### Computed band gaps, crystals that contain sulfur

VASP was used with TASK to calculate the band gaps of the 9 crystals that contain sulfur tabulated below. All structures were relaxed with rev-vdW-DF2 in an earlier step, and were not relaxed again for these calculations. Mean atomic mass depends only on the formula, so it is listed as given rather than computed.

| crystal | mean atomic mass (u) | band gap (eV) |
|---|---|---|
| Mo2SeS3 (P3m1) | 61 | 0.94 |
| Li2C2SN2O (Pm) | 14 | 5.30 |
| NbS2 (R3m) | 52 | 0.00 |
| Ag2C2SN2O (Pm) | 39 | 2.81 |
| Zr2SeS3 (P3m1) | 60 | 0.60 |
| AlSiS (R-3m) | 29 | 1.56 |
| Cu2C2SN2O (Pm) | 28 | 2.34 |
| SO2 (Aea2) | 21 | 3.11 |
| W2SeS3 (P3m1) | 90 | 1.16 |

The largest band gap in the table belongs to Li2C2SN2O (5.30 eV), and the smallest to NbS2 (0.00 eV). Sorting the table by band gap shows that the mean atomic mass is mostly lower where the band gap is larger, though not in every case.

One counter-example is W2SeS3, whose band gap of 1.16 eV is larger than the 0.00 eV of NbS2. Even so, its mean atomic mass is higher, at 90 u compared with 52 u. Splitting the table, the 4 crystals that contain oxygen average 3.39 eV in band gap, and the remainder 0.85 eV.